# Calculated maximum zone-centre phonon frequency without LO shift and formation energy for crystals that contain tantalum

Listed here are the maximum zone-centre phonon frequency without LO shift and formation energy of 11 crystals that contain tantalum. All values were obtained from MACE-MPA-0 calculations run in MACE 0.3.16.

\begin{tabular}{lrr}
\hline
crystal & max. phonon at Γ, no LO shift (cm⁻¹) & formation energy (eV/atom) \\
\hline
CaTa2Pb2 (P4/nmm) & 169 & 0.62 \\
TaFeSb (half-Heusler) & 189 & -0.17 \\
TaAlIr2 (P4/mmm) & 308 & -0.82 \\
Ta4Al11Ru (C222) & 369 & -0.34 \\
TaC (WC type) & 385 & -0.27 \\
TaVC2 (P4/mmm) & 570 & -0.55 \\
Ta5NbN3 (Cm) & 576 & -0.90 \\
Ba3Hf2TaO9 (P4/mmm) & 660 & -3.36 \\
TaNbC2 (R-3m) & 675 & -0.59 \\
Ta2PbAs2O9 (I4/mmm) & 884 & -2.05 \\
NaScTa2O6 (Fm-3m) & 886 & -2.64 \\
\hline
\end{tabular}

A higher maximum zone-centre phonon frequency without LO shift mostly goes together with a lower formation energy in this table. A counterexample is given by TaC and TaAlIr2. Although TaC has the higher maximum zone-centre phonon frequency without LO shift (385 cm⁻¹ against 308 cm⁻¹), a higher formation energy is obtained for it (-0.27 eV/atom against -0.82 eV/atom). A further exception is found for TaNbC2 and Ta5NbN3: TaNbC2 has the higher maximum zone-centre phonon frequency without LO shift of the two (675 cm⁻¹ against 576 cm⁻¹), yet its formation energy is higher (-0.59 eV/atom against -0.90 eV/atom).